### Overview of Poisson's ratio, maximum zone-centre phonon frequency without LO shift and linear thermal expansion coefficient at 300 K in crystals of two elements

Below are the Poisson's ratio, maximum zone-centre phonon frequency without LO shift and linear thermal expansion coefficient at 300 K of 8 crystals of two elements. Every value was computed with PBEsol using VASP 6.6.1.

| crystal | structure | Poisson's ratio | max. phonon at Γ, no LO shift (cm⁻¹) | linear thermal expansion at 300 K (×10⁻⁶/K) |
|---|---|---|---|---|
| BaO2 | I4/mmm | 0.285 | 919.4 | 27 |
| BeO | wurtzite | 0.213 | 871.5 | 4 |
| Si5Sn3 | P-4m2 | 0.248 | 424.1 | 4 |
| Zr3Au | Pm-3n | 0.300 | 241.8 | 9 |
| TiRh3 | Cu3Au type | 0.262 | 224.1 | 8 |
| ZrNi | Cmcm | 0.391 | 223.1 | 8 |
| CaBr2 | Pnnm | 0.294 | 211.8 | 22 |
| Cd3Pd2 | P-3m1 | 0.390 | 186.9 | 14 |

On the whole, crystals with a higher maximum zone-centre phonon frequency without LO shift have a lower Poisson's ratio, though the trend is not strict. One exception is BaO2 against Si5Sn3: BaO2 has the higher maximum zone-centre phonon frequency without LO shift (919.4 cm⁻¹ against 424.1 cm⁻¹), yet its Poisson's ratio is higher, at 0.285 compared with 0.248. BaO2 has the highest maximum zone-centre phonon frequency without LO shift in the table, at 919.4 cm⁻¹, while Cd3Pd2 has the lowest maximum zone-centre phonon frequency without LO shift, at 186.9 cm⁻¹. The maximum zone-centre phonon frequency without LO shift of TiRh3 and of ZrNi is nearly identical, at 224.1 cm⁻¹ and 223.1 cm⁻¹, yet the Poisson's ratio is 0.262 for TiRh3 and 0.391 for ZrNi.